## Computed values of transverse speed of sound and Young's modulus for crystals of two elements

Listed here are 14 crystals of two elements together with their transverse speed of sound and Young's modulus, each calculated with PET-OMat-S in UPET.

```
crystal    structure  transverse speed of sound (km/s)  Young's modulus (GPa)
ScAl2    cubic Laves                               4.9                  169.3
ZrN        rock salt                               4.2                  328.1
MnNi3     Cu3Au type                               3.3                  232.0
FePd          P4/mmm                               2.8                  189.9
NbMo       CsCl type                               2.5                  153.8
Sn3As4         P-43m                               2.3                   67.3
PdO         P4_2/mmc                               2.2                  110.3
SiSn            R-3m                               2.2                   53.9
Ge3Pb           Cmcm                               2.0                   61.9
K4Sb3           Cmcm                               1.7                   22.1
Cu3Se2          P4mm                               1.6                   50.6
CaGe2         I4/mmm                               1.6                   31.0
MgAu3     Cu3Au type                               1.2                   55.5
InBi       NiAs type                               0.9                   17.4
```

The highest Young's modulus in the table belongs to ZrN, at 328.1 GPa. The lowest belongs to InBi, at 17.4 GPa. Crystals with a higher Young's modulus tend to have a higher transverse speed of sound as well. MgAu3 and K4Sb3 run against this tendency. MgAu3 has the higher Young's modulus of the two (55.5 GPa against 22.1 GPa), yet its transverse speed of sound is lower (1.2 km/s against 1.7 km/s).